For 7 tellurium interstitials in crystals that contain tellurium, the defect formation energy and density of states near the Fermi level were calculated with VASP at the PBEsol level and are given in the table.

```
crystal     crystal structure                             defect  defect formation energy (eV)  DOS within 0.4 eV of the Fermi level (states/eV per atom)
PtTe                     R-3m  Te interstitial, cell of 29 atoms                           1.3                                                      0.449
GaIn3Te4                 Pmmm  Te interstitial, cell of 33 atoms                           2.0                                                      0.408
GeSb2Te4                 R-3m  Te interstitial, cell of 29 atoms                           2.0                                                      0.477
MnTe                NiAs type  Te interstitial, cell of 37 atoms                           3.1                                                      0.579
ReMoTe2S2                Imm2  Te interstitial, cell of 25 atoms                           3.6                                                      0.331
Nb5Te4                   I4/m  Te interstitial, cell of 28 atoms                           6.1                                                      0.635
ScTaGe2Te2               P4mm  Te interstitial, cell of 25 atoms                           6.2                                                      0.401
```

The Te interstitial in ScTaGe2Te2 has the highest defect formation energy (6.2 eV) and the Te interstitial in PtTe the lowest (1.3 eV). No clear relation between the density of states near the Fermi level and the defect formation energy can be seen in this table. The density of states near the Fermi level of the Te interstitial in GaIn3Te4 is 0.408 states/eV per atom and that of the Te interstitial in ScTaGe2Te2 is 0.401 states/eV per atom, almost equal. Their defect formation energies differ clearly, 2.0 eV against 6.2 eV. The energies listed are for neutral defects, where atoms are exchanged with the pure elements.